Crystals that contain oxygen: calculated minimum direct gaps

For 14 crystals that contain oxygen, the minimum direct gaps were calculated with r2SCAN using GPAW 26.7.0, and the results are collected in the table. Unlike the other columns, the mean atomic mass did not come from the calculations. It followed directly from the formula.

| crystal | structure | mean atomic mass (u) | minimum direct gap (eV) |
|---|---|---|---|
| HgPt3O6 | Cmmm | 88.2 | 0.3 |
| WPbO4 | P2_13 | 75.8 | 4.8 |
| RbScHf2O6 | Amm2 | 58.3 | 4.2 |
| Ba2NbInO6 | P4/mmm | 57.8 | 1.8 |
| Mg2Bi2O7 | C2/m | 52.6 | 1.1 |
| LaTiAlPbO6 | F-43m | 51.7 | 3.0 |
| HfNb2O6 | P4_2/mnm | 51.1 | 0.4 |
| LaLuSc2O6 | P4/mmm | 50.0 | 3.2 |
| HfTiO4 | Pmma | 48.4 | 2.7 |
| Ba2SrTi3O9 | Amm2 | 43.3 | 2.8 |
| Mg2In2O5 | P6_3/mmc | 39.8 | 2.2 |
| HfTi3O8 | C222 | 37.5 | 2.7 |
| ZrTiGe2O8 | P2 | 34.4 | 3.2 |
| ZrTiO4 | I-4m2 | 33.8 | 2.9 |

The minimum direct gap ranged from 0.3 eV for HgPt3O6 to 4.8 eV for WPbO4, so these two crystals had the smallest and the largest minimum direct gap in the set. Comparing the minimum direct gap with the mean atomic mass gave no clear pattern for the crystals in the table.